## Results for crystals of space group I4/mmm: volume per atom, elastic constant C33, minimum optical phonon frequency and longitudinal speed of sound

Using LAMMPS with MEAM, we obtained the volume per atom, elastic constant C33, minimum optical phonon frequency and longitudinal speed of sound of 10 crystals of space group I4/mmm, listed in the table below.

| crystal | volume per atom (Å³) | C33 (GPa) | min. optical phonon at Γ (cm⁻¹) | longitudinal speed of sound (km/s) |
|---|---|---|---|---|
| AlPd8 | 14.3 | 228.9 | 96.06 | 4.72 |
| Ni8W | 11.3 | 296.0 | 159.76 | 5.85 |
| FeCo8 | 11.2 | 277.9 | 160.24 | 6.01 |
| Co3Pd2 | 12.5 | 504.5 | 114.33 | 6.55 |
| V4Pd5 | 14.4 | 238.6 | 127.51 | 5.36 |
| Pd8Mo | 14.8 | 250.2 | 107.41 | 4.90 |
| FeCo2Ni2 | 11.2 | 302.9 | 117.40 | 6.21 |
| Fe2Ni | 11.6 | 223.3 | 166.76 | 5.60 |
| Co2Ni | 11.0 | 284.6 | 194.19 | 5.98 |
| Ni2Pd | 12.4 | 230.8 | 145.18 | 5.34 |

The table shows a tendency for the volume per atom to drop as the minimum optical phonon frequency rises. Compare Fe2Ni and FeCo2Ni2: the minimum optical phonon frequency is 166.76 cm⁻¹ for Fe2Ni and 117.40 cm⁻¹ for FeCo2Ni2, while the volume per atom is 11.6 Å³ and 11.2 Å³. Against the tendency, the volume per atom of Fe2Ni is larger. The volume per atom is largest for Pd8Mo at 14.8 Å³ and smallest for Co2Ni at 11.0 Å³.